### Table of shear modulus, density and elastic constant C13 for crystals of four elements

The table below lists the shear modulus, density and elastic constant C13 of 11 crystals of four elements, which I calculated with LDA in VASP 6.6.1.

| crystal | structure | shear modulus (GPa) | density (g/cm³) | C13 (GPa) |
|---|---|---|---|---|
| CsKHI | P4mm | 3.2 | 3.178 | 7 |
| NaAlSeS | R3m | 7.2 | 2.733 | 21 |
| NaTaSO2 | P4/mmm | 90.5 | 5.962 | 40 |
| Hg6TeSe3S2 | P3m1 | 14.3 | 8.097 | 42 |
| BaScO2F | P4/mmm | 84.0 | 5.627 | 62 |
| BaCaHf2O6 | P4/mmm | 96.3 | 7.724 | 82 |
| Ba2ScTaO6 | P4/mmm | 107.7 | 7.291 | 88 |
| Li2TaSbO6 | R3 | 107.8 | 6.747 | 104 |
| MgZn2CdO4 | P3m1 | 32.5 | 5.533 | 111 |
| Sr2TiMnO6 | P4/mmm | 126.5 | 5.661 | 114 |
| ScAl2GaO6 | R3 | 110.8 | 4.702 | 140 |

The elastic constant C13 ranges from 7 GPa for CsKHI to 140 GPa for ScAl2GaO6. In general, a higher elastic constant C13 goes with a higher shear modulus in this set, with some exceptions. One exception is MgZn2CdO4: its elastic constant C13 is higher than that of BaCaHf2O6 (111 GPa against 82 GPa), yet its shear modulus is lower (32.5 GPa against 96.3 GPa). Crystals that contain oxygen (8 of them) average 93 GPa in elastic constant C13, while the remaining ones average 23 GPa.